## Mean nearest-neighbour distance and formation energy of crystals that contain magnesium

All values in this table were calculated with MACE-MPA-0, using MACE. It covers the mean nearest-neighbour distance and formation energy of 18 crystals that contain magnesium.

| crystal | structure | mean nearest-neighbour distance (Å) | formation energy (eV/atom) |
|---|---|---|---|
| MgSnSe2 | P4/mmm | 2.91 | −0.76 |
| Mg2ZnCdTe4 | Pm | 2.77 | −0.69 |
| Mg2PbS3 | P-3m1 | 2.70 | −1.08 |
| RbMgHBr2 | Pmmm | 2.59 | −1.25 |
| MgNiTe2 | P-4m2 | 2.59 | −0.36 |
| MgZn2Cd2S5 | C2/m | 2.56 | −0.66 |
| Mg3SeS2 | P3m1 | 2.49 | −1.36 |
| Mg2HgS3 | P6_3mc | 2.49 | −0.98 |
| MgPbSeC | R3m | 2.36 | 0.50 |
| Mg6ZnO7 | R-3m | 2.13 | −2.63 |
| CaMgSn2O6 | R3 | 2.10 | −2.32 |
| MgGa2N2 | R-3m | 2.08 | −0.45 |
| MgZn4Cd3O8 | Cm | 2.03 | −1.54 |
| MgZn3Sn2O8 | R-3m | 2.03 | −1.77 |
| Mg2HfGeO6 | R3 | 1.98 | −2.77 |
| Mg2TiO4 | P-3m1 | 1.91 | −2.94 |
| Li4Mg2SiGeO8 | Pm | 1.82 | −2.52 |
| Mg2AlInP2O10 | P2_1 | 1.68 | −2.61 |

In most cases, the crystals with the larger mean nearest-neighbour distance also showed the higher formation energy. Against the tendency, Mg2PbS3 shows a larger mean nearest-neighbour distance than MgPbSeC (2.70 Å vs. 2.36 Å), while its formation energy is lower (−1.08 eV/atom vs. 0.50 eV/atom). Comparing RbMgHBr2 with MgGa2N2 gave one more exception. For RbMgHBr2, the mean nearest-neighbour distance was larger (2.59 Å as opposed to 2.08 Å), whereas the formation energy was lower (−1.25 eV/atom as opposed to −0.45 eV/atom). Averaged over the 8 crystals that contain oxygen, the formation energy was −2.39 eV/atom. For the rest it was −0.71 eV/atom. CaMgSn2O6 and MgGa2N2 had nearly the same mean nearest-neighbour distance (2.10 Å and 2.08 Å) but clearly different formation energy: −2.32 eV/atom against −0.45 eV/atom.